**Computed maximum shift of a host atom and gap between filled and empty levels for point defects in crystals that contain carbon**

The maximum shift of a host atom and gap between filled and empty levels of the 16 point defects in crystals that contain carbon in the following table are calculated values, obtained with r2SCAN as implemented in GPAW 26.7.0.

\begin{tabular}{lrrrr}
\hline
crystal & crystal structure & defect & max. shift of a host atom (Å) & gap between filled and empty levels (eV) \\
\hline
Si5C3 & P-43m & C-on-Si antisite (next to 4 Si), cell of 32 atoms & 0.25 & 0.00 \\
GeSiC2 & P-4m2 & C vacancy (next to 4 Si), cell of 31 atoms & 0.07 & 0.00 \\
Si4Ge5Sn2C & Cm & Sn interstitial, cell of 25 atoms & 1.49 & 0.16 \\
Si2C3 & I-4m2 & C vacancy (site 4 of 4), cell of 49 atoms & 0.22 & 1.11 \\
HfSiC2 & R3m & Si-on-Hf antisite, cell of 28 atoms & 0.22 & 1.62 \\
LiC & Immm & Li vacancy, cell of 31 atoms & 0.23 & 0.00 \\
SnC & P6\_3mc & C vacancy (site 2 of 2), cell of 31 atoms & 0.11 & 0.00 \\
Ba2Li2CS & P-6m2 & S vacancy, cell of 23 atoms & 0.09 & 0.36 \\
Si5PbC6 & Pm & Si-on-C antisite (site 3 of 6), cell of 24 atoms & 0.26 & 0.40 \\
GeC & zinc blende & Li interstitial, cell of 33 atoms & 0.08 & 0.00 \\
ZrSiC2 & R3m & Si-on-Zr antisite, cell of 28 atoms & 0.24 & 1.56 \\
Si5SnC6 & P31m & C-on-Si antisite (site 2 of 2), cell of 36 atoms & 0.21 & 2.57 \\
MgGeCS & Pmm2 & S-on-Ge antisite, cell of 32 atoms & 0.41 & 0.74 \\
SiC & P6\_3mc & C vacancy (site 1 of 3), cell of 47 atoms & 0.07 & 0.30 \\
Ge5C3 & P-43m & C vacancy, cell of 31 atoms & 0.40 & 0.19 \\
Si4SnC5 & I-4 & Sn-on-C antisite (next to 4 Si), cell of 40 atoms & 0.39 & 1.05 \\
\hline
\end{tabular}

Averaged over the 4 entries that contain tin, the maximum shift of a host atom is 0.55 Å, compared with 0.21 Å for the rest. No evident connection between the maximum shift of a host atom and the gap between filled and empty levels emerges from these data.